Values of Debye temperature, mean nearest-neighbour distance and elastic constant C13 for 12 crystals that contain tin are given below. They were computed with LAMMPS using rigid-ion Morse. The column for mean atomic mass is computed from the formula alone.

```
crystal	structure	mean atomic mass (u)	elastic Debye temperature (K)	mean nearest-neighbour distance (Å)	C13 (GPa)
SnSiO4	P-42_1m	35	705.92	1.88	161
SnO2	P4_2/mnm	50	592.54	2.04	131
Mg2TiSnO6	R3	31	592.19	1.98	82
NiSnO3	R3c	45	572.89	2.02	125
Sr2ZrSnO6	P4mm	48	566.81	2.21	80
Sr2ZrSnO6	P4/mmm	48	563.39	2.21	80
SrZnSn2O6	P4/mmm	49	526.76	2.18	80
Ba2ZrSnO6	P4/mmm	58	519.56	2.24	90
ZnSnO3	R32	46	491.85	2.02	98
CaZnSn2O6	R3	44	464.08	2.05	72
Ba3Sn2O7	I4/mmm	63	390.34	2.24	69
BaSnO3	R-3	61	349.60	2.16	60
```

Crystals with a higher elastic constant C13 tend to have a higher Debye temperature. The tendency does not hold for ZnSnO3 compared with Sr2ZrSnO6 (P4mm). Although ZnSnO3 has the higher elastic constant C13 (98 GPa, against 80 GPa for Sr2ZrSnO6 (P4mm)), its Debye temperature of 491.85 K is lower than the 566.81 K of Sr2ZrSnO6 (P4mm).